This page collects 10 crystals of space group P4/mmm that contain nitrogen together with their lattice parameter a and elastic constant C44, which we calculated with SevenNet-l3i5 using SevenNet 0.13.0. The mean atomic mass in the table was not calculated but simply worked out from each formula.

| crystal | a (Å) | mean atomic mass (u) | C44 (GPa) |
|---|---|---|---|
| Cr2FeRuN | 3.81 | 54.98 | 19 |
| Cr2CN | 2.92 | 32.50 | 31 |
| Mg3BN3 | 3.12 | 17.96 | 32 |
| Fe7NiN2 | 3.70 | 47.76 | 40 |
| ZrCrN2 | 3.15 | 42.81 | 60 |
| TiCrN2 | 2.96 | 31.97 | 62 |
| ScInN2 | 3.26 | 46.95 | 93 |
| HfVCN | 3.17 | 63.86 | 116 |
| Ti2CN | 3.04 | 30.44 | 152 |
| ScAlN2 | 3.07 | 24.99 | 169 |

The highest elastic constant C44 in the table belongs to ScAlN2 (169 GPa), and the lowest to Cr2FeRuN (19 GPa). In this table the mean atomic mass and the elastic constant C44 show no clear relation to each other. Averaged over the 4 crystals that contain chromium, the elastic constant C44 is 43 GPa, compared with 100 GPa for the rest.